Take 6 crystals of space group Pm. Their lattice parameter b and mean nearest-neighbour distance were worked out with r2SCAN+D3(BJ) in VASP, and that is what the table shows. Keep in mind that the mean atomic mass is fixed by the formula and isn't calculated.

<table>
<tr><th>crystal</th><th>b (Å)</th><th>mean nearest-neighbour distance (Å)</th><th>mean atomic mass (u)</th></tr>
<tr><td>Ag2AuSn</td><td>4.816</td><td>2.9158</td><td>132.9</td></tr>
<tr><td>In3SbTe6</td><td>4.267</td><td>2.8965</td><td>123.2</td></tr>
<tr><td>HfTiSn2Se3S5</td><td>3.637</td><td>2.5369</td><td>71.7</td></tr>
<tr><td>VMo3Te4S4</td><td>3.266</td><td>2.4996</td><td>81.5</td></tr>
<tr><td>YTaSe3S3</td><td>3.623</td><td>2.4319</td><td>75.4</td></tr>
<tr><td>ReWSe2S2</td><td>3.207</td><td>2.4240</td><td>98.7</td></tr>
</table>

There is a tendency here: where the lattice parameter b is larger, the mean nearest-neighbour distance is usually larger too. An exception is YTaSe3S3: its lattice parameter b is larger than that of VMo3Te4S4 (3.623 Å against 3.266 Å), yet its mean nearest-neighbour distance is smaller (2.4319 Å against 2.4996 Å). Ag2AuSn comes out with the largest mean nearest-neighbour distance in the table, 2.9158 Å, while ReWSe2S2 has the smallest, 2.4240 Å.